**Calculated values of band gaps across crystals of space group R-3c**

For 6 crystals of space group R-3c, we report the band gaps as obtained from calculations with HSE06@PBE, run in GPAW. Structural relaxation was done in a separate, earlier step with r2SCAN+rVV10, and the values here were computed on the resulting structures. Unlike the other columns, the mean atomic mass is not calculated in these runs. It is derived from the formula alone.

```
crystal	mean atomic mass (u)	band gap (eV)
B2S3	23.6	2.17
B2Se3	51.7	1.77
B2O3	13.9	6.69
IrTe6I3	133.9	1.29
IrTe6Cl3	106.4	1.57
IrTe6Br3	119.8	1.57
```

The band gap is largest for B2O3, with 6.69 eV, and smallest for IrTe6I3, with 1.29 eV. The mean atomic masses and band gaps in the table broadly move in opposite directions, so that a crystal with a higher mean atomic mass usually has a smaller band gap.